# A table of point defects in crystals that contain molybdenum: outward shift of the neighbours and maximum shift of a host atom

For each of 10 point defects in crystals that contain molybdenum, the table gives the outward shift of the neighbours and maximum shift of a host atom, computed with PBEsol using the VASP code.

| crystal | crystal structure | defect | mean outward shift of neighbours (Å) | max. shift of a host atom (Å) |
|---|---|---|---|---|
| MoS3 | Imma | Mo-on-S antisite (3-fold site), cell of 32 atoms | -0.03 | 0.657 |
| W2MoSi5Ge | I4mm | Mo-on-Si antisite (site 3 of 5), cell of 36 atoms | 0.03 | 0.046 |
| Al5Mo | P6_322 | Al vacancy (site 2 of 3), cell of 47 atoms | -0.05 | 0.104 |
| Al4Ir2Ru2Mo | P3m1 | Ru-on-Ir antisite (next to 7 Al and 1 Ru), cell of 36 atoms | -0.01 | 0.111 |
| MoPO5 | P4/n | P-on-Mo antisite, cell of 28 atoms | -0.15 | 0.300 |
| WMo3N4 | P-3m1 | N vacancy (next to 3 Mo and 3 W), cell of 31 atoms | -0.01 | 0.063 |
| TaWMoN3 | R3 | Mo vacancy, cell of 23 atoms | 0.06 | 0.082 |
| PtIrMo6 | Pm-3 | Mo-on-Ir antisite, cell of 32 atoms | 0.01 | 0.013 |
| W2MoSi6 | C222 | Si-on-W antisite, cell of 36 atoms | -0.02 | 0.072 |
| Pt2MoSi3 | Pmc2_1 | Mo vacancy, cell of 23 atoms | -0.08 | 0.154 |

The Mo vacancy in TaWMoN3 has the largest outward shift of the neighbours in the table, 0.06 Å, and the P-on-Mo antisite in MoPO5 the smallest outward shift of the neighbours, -0.15 Å. The outward shift of the neighbours and the maximum shift of a host atom pull in opposite directions for most of these crystals, a larger outward shift of the neighbours generally coming with a smaller maximum shift of a host atom.

The trend is not without exceptions. The outward shift of the neighbours of the Mo-on-S antisite in MoS3 is larger than that of the Mo vacancy in Pt2MoSi3, -0.03 Å compared with -0.08 Å, but the maximum shift of a host atom of the Mo-on-S antisite in MoS3 is larger: 0.657 Å against 0.154 Å. Averaged over the 4 crystals that contain tungsten, the outward shift of the neighbours is 0.01 Å. For the others, it is -0.05 Å.